The table lists the volume per atom, density and formation energy of 11 crystals that contain tungsten, as calculated at the PBE level with the unnamed code. No conclusion on whether each of these crystals can be made is drawn from calculations of this kind. Some exist only on paper.

| crystal | structure | volume per atom (Å³) | density (g/cm³) | formation energy (eV/atom) |
|---|---|---|---|---|
| W2Mo5 | C2/m | 15.9 | 12.652 | -0.0028 |
| AlGaW2B2 | Amm2 | 11.8 | 11.444 | -0.2223 |
| ZrW3O8 | P2/m | 11.8 | 9.070 | -2.1121 |
| Tl2WCl6 | Fm-3m | 28.4 | 5.236 | -0.9341 |
| Ti6WMoC2N2 | C2 | 12.9 | 6.648 | -0.8340 |
| Al10WMo | P312 | 15.5 | 4.915 | -0.2013 |
| TiWO4 | P-42_1m | 11.1 | 7.373 | -2.4043 |
| ZrWAs2O2 | Cm | 20.2 | 6.247 | -1.1770 |
| Ta3W2C5 | Immm | 10.9 | 14.776 | -0.3098 |
| WSe3 | Pbca | 33.4 | 5.232 | -0.1332 |
| TiWSi2 | P-6m2 | 15.0 | 7.969 | -0.2775 |

The density and the volume per atom are found to change in opposite directions in most cases. Not every pair fits. For W2Mo5 the density is 12.652 g/cm³ and the volume per atom is 15.9 Å³. For TiWO4 they are 7.373 g/cm³ and 11.1 Å³. The volume per atom of W2Mo5 is larger, although its density is higher. Although a larger volume per atom is found for W2Mo5 than for TiWO4, W2Mo5 is the denser of the two. This is explained by the heavier atoms of W2Mo5: the mean atomic mass is 121.1 u for W2Mo5 against 49.3 u for TiWO4. As density is the mean atomic mass divided by the volume per atom, the heavier atoms outweigh the larger volume. A further exception is observed for Tl2WCl6 and Al10WMo: the density of Tl2WCl6 is higher (5.236 g/cm³ against 4.915 g/cm³), but its volume per atom is larger than that of Al10WMo (28.4 Å³ against 15.5 Å³). A larger volume per atom and a higher density are both found for Tl2WCl6 relative to Al10WMo. The explanation lies in the heavier atoms: a mean atomic mass of 89.5 u is obtained for Tl2WCl6, compared with 45.8 u for Al10WMo. With density given by mean atomic mass over volume per atom, the mass difference determines the order. Of all entries, WSe3 has the largest volume per atom and Ta3W2C5 the smallest, with 33.4 Å³ and 10.9 Å³ respectively.